The formation energy, density and lattice parameter a given here for 6 crystals of space group Pmmn that contain gold were calculated, with PET-MAD-S 1.6 as the method and UPET 0.3.1 as the code.

```
crystal  formation energy (eV/atom)  density (g/cm³)  a (Å)
K3AuSi4                     -0.1871            3.043   6.62
K3AuGe4                     -0.3138            4.132   6.62
AgAu3                       -0.0095           16.315   4.87
Au3Pd                       -0.0570           16.898   4.81
InAu3                       -0.1289           15.701   4.80
Au3Pb                       -0.0071           15.369   4.62
```

In most cases, the crystal with the larger lattice parameter a has the lower formation energy. An example that does not fit is AgAu3, whose lattice parameter a (4.87 Å) is larger than that of InAu3 (4.80 Å), although its formation energy (-0.0095 eV/atom) is higher than that of InAu3 (-0.1289 eV/atom).